## Crystals that contain indium: density of states near the Fermi level, Fermi velocity, mean nearest-neighbour distance and density

Table 1 lists the density of states near the Fermi level, Fermi velocity, mean nearest-neighbour distance and density of 9 crystals that contain indium, calculated at the LDA level with VASP 6.6.1.

<table>
<tr><th>crystal</th><th>structure</th><th>DOS within 0.2 eV of the Fermi level (states/eV per atom)</th><th>mean Fermi velocity (×10⁵ m/s)</th><th>mean nearest-neighbour distance (Å)</th><th>density (g/cm³)</th></tr>
<tr><td>ZnInGe</td><td>half-Heusler</td><td>0.502</td><td>9.462</td><td>2.7495</td><td>6.56</td></tr>
<tr><td>In2SbP</td><td>R-3m</td><td>0.468</td><td>8.177</td><td>2.7904</td><td>6.82</td></tr>
<tr><td>LaInCu2</td><td>Heusler</td><td>0.378</td><td>5.402</td><td>2.9032</td><td>8.39</td></tr>
<tr><td>InPd3</td><td>Cu3Au type</td><td>0.783</td><td>3.648</td><td>2.7844</td><td>11.81</td></tr>
<tr><td>In2AsP</td><td>R-3m</td><td>0.522</td><td>7.361</td><td>2.7377</td><td>6.64</td></tr>
<tr><td>NaInO</td><td>P4/mmm</td><td>0.215</td><td>6.181</td><td>2.2403</td><td>5.42</td></tr>
<tr><td>InPt3</td><td>Cu3Au type</td><td>0.727</td><td>3.989</td><td>2.8093</td><td>18.54</td></tr>
<tr><td>In2GeS</td><td>R3m</td><td>0.213</td><td>3.938</td><td>2.5723</td><td>5.14</td></tr>
<tr><td>ScIn3</td><td>Cu3Au type</td><td>0.485</td><td>5.811</td><td>3.1119</td><td>7.59</td></tr>
</table>

Among the crystals listed, the highest density is found for InPt3, at 18.54 g/cm³, while In2GeS has the lowest, at 5.14 g/cm³. With few exceptions, the mean nearest-neighbour distance is larger where the density is higher. Exceptions do occur. InPd3 has a higher density than ScIn3 (11.81 g/cm³ against 7.59 g/cm³), yet its mean nearest-neighbour distance is smaller (2.7844 Å against 3.1119 Å).